Densities of states near the Fermi level for a set of crystals of space group Fm-3m that contain oxygen

The densities of states near the Fermi level given here for 6 crystals of space group Fm-3m that contain oxygen are calculated values (LDA, Quantum ESPRESSO). The calculations used crystal structures that had been relaxed with r2SCAN. Mean atomic masses were computed from the formula of each crystal and are not results of the calculations.

```
crystal    DOS within 0.2 eV of the Fermi level (states/eV per atom)  mean atomic mass (u)
KBaTa2O6                                                         0.2                  63.4
KBaV2O6                                                          0.2                  37.4
Sr2HfFeO6                                                        0.4                  50.6
CoWPb2O6                                                         0.4                  75.3
Ba2CoWO6                                                         0.5                  61.3
La2CrNiO6                                                        0.7                  48.5
```

Grouping the table by whether the crystals contain barium gives a mean density of states near the Fermi level of 0.3 states/eV per atom for those 3 crystals and 0.5 states/eV per atom for the others. No clear relation between the mean atomic mass and the density of states near the Fermi level is apparent in this table.

It cannot be concluded from these calculations that all of the crystals can be made. Some have not been realized outside computation.